In GPAW, we ran PBEsol calculations on 13 crystals of three elements. The table holds the resulting shear modulus and mean nearest-neighbour distance. Unlike the other columns, the mean atomic mass comes straight from the formula and not from the calculations.

```
crystal	shear modulus (GPa)	mean atomic mass (u)	mean nearest-neighbour distance (Å)
Al2CuIr (P4/mmm)	81.1	77	2.571
AlGaSe3 (R3c)	32.5	67	2.525
CaSnTe2 (P4/mmm)	24.0	103	3.145
AlNiRh (P3m1)	88.8	63	2.471
GaAlAs2 (P3m1)	39.3	62	2.460
Cs2RbI3 (I4/mmm)	4.7	122	3.720
YSc2N3 (Immm)	146.3	37	2.253
Co2NCl (P-4m2)	31.2	42	1.921
Li2ZnGe (F-43m)	42.9	38	2.639
TaSiC2 (R3m)	91.8	58	1.958
Ba3As2S8 (P-3m1)	17.4	63	2.380
TlPbBr3 (cubic perovskite)	6.7	130	3.150
Cd2TeSe (P-4m2)	15.1	108	2.687
```

Of all crystals in the table, YSc2N3 has the highest shear modulus (146.3 GPa), and Cs2RbI3 has the lowest shear modulus (4.7 GPa). Crystals with a higher mean atomic mass tend to have a lower shear modulus. Al2CuIr and Co2NCl go against this tendency. The mean atomic mass is 77 u for Al2CuIr and 42 u for Co2NCl, so it is higher for Al2CuIr, but the shear modulus of Al2CuIr is higher: 81.1 GPa compared with 31.2 GPa.